Using GPAW with LDA, the minimum direct gaps were calculated for 13 crystals that contain lead, and the results are collected in the table below. Before these calculations, the crystal structures were relaxed with PBE, which is another method. The column with the mean atomic mass follows from the formula alone and is not a calculated result.

| crystal | minimum direct gap (eV) | mean atomic mass (u) |
|---|---|---|
| Pb2TeS (P4/mmm) | 0.2 | 143.51 |
| MgPbTeSe (R3m) | 0.8 | 109.52 |
| Pb2O3 (P2_1/c) | 1.0 | 92.48 |
| CsPbCl3 (cubic perovskite) | 1.9 | 89.29 |
| SnPb2O4 (P4_2/mbc) | 2.1 | 85.30 |
| GePbO2 (Cmc2_1) | 1.8 | 77.96 |
| ZnPb2Cl6 (I4/mmm) | 2.5 | 76.94 |
| ZrSnPb2O6 (Fm-3m) | 2.3 | 72.03 |
| Sr2HfPbO6 (P4/m) | 1.5 | 65.69 |
| ZrTiPb2O6 (Pmm2) | 2.3 | 64.95 |
| MgPb2F6 (P-3m1) | 4.6 | 61.41 |
| SrTiSnPbO6 (F-43m) | 2.9 | 55.74 |
| SrTi2PbO6 (Pmm2) | 2.8 | 48.65 |

Looking at the minimum direct gap, the two ends of the range are MgPb2F6 with 4.6 eV and Pb2TeS with 0.2 eV. The mean atomic mass and the minimum direct gap tend to move in opposite directions, so a higher mean atomic mass usually comes with a smaller minimum direct gap. An exception is SnPb2O4: its mean atomic mass is higher than that of Sr2HfPbO6 (85.30 u against 65.69 u), yet its minimum direct gap is larger (2.1 eV against 1.5 eV).

These results do not show whether each crystal can be produced in practice, and some of the structures exist only on paper.